### Table of bulk modulus, elastic constant C44 and lattice parameter c for crystals of space group P4/mmm that contain tellurium

This table collects bulk modulus, elastic constant C44 and lattice parameter c for 7 crystals of space group P4/mmm that contain tellurium, all obtained from PBEsol calculations in SIESTA.

```
crystal   bulk modulus (GPa)  C44 (GPa)   c (Å)
Mg2TeS                 60.08      36.25  5.6033
Cd2TeS                 68.96      24.00  5.7473
Ge2TeSe                51.42      20.79  5.8080
Sn2TeS                 53.39      15.83  6.0902
MgSnTe2                50.44      18.99  6.1418
Pb2TeS                 49.46      15.02  6.2403
Li2InPTe               39.50      14.29  7.5541
```

Of all entries, Mg2TeS has the highest elastic constant C44 (36.25 GPa). The lowest belongs to Li2InPTe (14.29 GPa). Sorting by lattice parameter c shows a tendency: a larger lattice parameter c is usually paired with a lower elastic constant C44. MgSnTe2 departs from the tendency relative to Sn2TeS: a larger lattice parameter c (6.1418 Å against 6.0902 Å) with a higher elastic constant C44 (18.99 GPa against 15.83 GPa).